Results for crystals of space group P4/nmm: volume per atom and basal-plane product of resistivity and mean free path

The table lists the volume per atom and basal-plane product of resistivity and mean free path of 14 crystals of space group P4/nmm, calculated with PBEsol in VASP.

| crystal | volume per atom (Å³) | basal-plane product of resistivity and mean free path (×10⁻¹⁶ Ω m²) |
|---|---|---|
| HfTiSi | 16.7 | 10.08 |
| TiNi | 13.1 | 7.98 |
| ZrCu | 16.9 | 9.41 |
| AgPd | 15.5 | 8.21 |
| MoSiGe | 14.1 | 60.22 |
| InBi | 29.3 | 25.32 |
| TiTaN | 12.4 | 12.02 |
| TiAl | 16.1 | 9.86 |
| AgAu | 16.8 | 8.28 |
| TaW | 16.6 | 6.86 |
| NiIrGe | 13.1 | 11.59 |
| PtRu | 14.2 | 4.55 |
| PdPt | 14.7 | 4.00 |
| AlAgSi | 16.8 | 12.19 |

The basal-plane product of resistivity and mean free path does not follow the volume per atom in any clear way here. Although the volume per atom of MoSiGe (14.1 Å³) is close to that of PtRu (14.2 Å³), their basal-plane product of resistivity and mean free path differs clearly: 60.22 ×10⁻¹⁶ Ω m² against 4.55 ×10⁻¹⁶ Ω m².